# Crystals of four elements and their calculated bulk modulus and density

For 14 crystals of four elements, the bulk modulus and density given in the table were obtained from PET-MAD-S 1.6 calculations performed with UPET.

| crystal | structure | bulk modulus (GPa) | density (g/cm³) |
|---|---|---|---|
| Al5Sb2As2P | R3m | 61.35 | 3.7 |
| Li4Zn4SbP3 | P-43m | 59.37 | 4.1 |
| CsRbZrF6 | P-3m1 | 27.67 | 4.2 |
| Mg2SiSnN4 | Pc | 147.92 | 4.3 |
| NaHgAsS3 | Cc | 24.95 | 4.6 |
| In10Sb3As6P | P1 | 52.11 | 5.5 |
| Zn3Cd4HgSe8 | Cm | 51.79 | 5.8 |
| LuScAsP | I-4m2 | 91.40 | 6.5 |
| HfZn3AlGa2 | P1 | 85.13 | 7.2 |
| TaNb2V3N6 | P-6 | 302.59 | 7.9 |
| Th2BrN2Cl | P4mm | 63.35 | 8.2 |
| TaNb3As3P | P1 | 159.10 | 8.7 |
| TaW2SiGe5 | Cm | 165.52 | 11.5 |
| TaW2MoN4 | P3m1 | 296.00 | 14.2 |

Of all entries, TaW2MoN4 shows the highest density, 14.2 g/cm³, and Al5Sb2As2P the lowest, 3.7 g/cm³. A higher density is mostly found in crystals whose bulk modulus is also higher. For Al5Sb2As2P and NaHgAsS3 the tendency does not hold. With 61.35 GPa, the bulk modulus of Al5Sb2As2P is higher than the 24.95 GPa of NaHgAsS3, yet its density, 3.7 g/cm³, is lower than 4.6 g/cm³. The 4 crystals that contain tantalum have a mean density of 10.6 g/cm³, while the remaining ones average 5.4 g/cm³.